Computed minimum optical phonon frequency, elastic constant C12, Poisson's ratio and shear modulus, crystals that contain tungsten

Below are 8 crystals that contain tungsten with their minimum optical phonon frequency, elastic constant C12, Poisson's ratio and shear modulus, all calculated with PET-OMAD-S using UPET.

| crystal | min. optical phonon at Γ (cm⁻¹) | C12 (GPa) | Poisson's ratio | shear modulus (GPa) |
|---|---|---|---|---|
| Ta3W2C5 (I4/mmm) | -33.1 | 299 | 0.3030 | 148 |
| TaNbWC3 (I4mm) | 77.3 | 291 | 0.3003 | 144 |
| AlRh2W (P4/mmm) | 131.1 | 118 | 0.2704 | 129 |
| V3Al2WC2 (P3m1) | 85.4 | 95 | 0.2274 | 118 |
| NbAl2W5 (P-4m2) | 107.1 | 122 | 0.2832 | 116 |
| NbW2 (I4/mmm) | 148.4 | 180 | 0.3329 | 91 |
| TiTaAl5W (P4/mmm) | 117.3 | 135 | 0.2721 | 70 |
| Ti2TaW3 (P3m1) | 112.7 | 170 | 0.3660 | 58 |

As a tendency, the Poisson's ratio is higher where the elastic constant C12 is higher. Compare Ta3W2C5 and Ti2TaW3: Ta3W2C5 has the higher elastic constant C12 (299 GPa, 170 GPa), but the lower Poisson's ratio (0.3030, 0.3660).

Where a frequency in the table is negative, it is imaginary, so the structure cannot be stable in this form.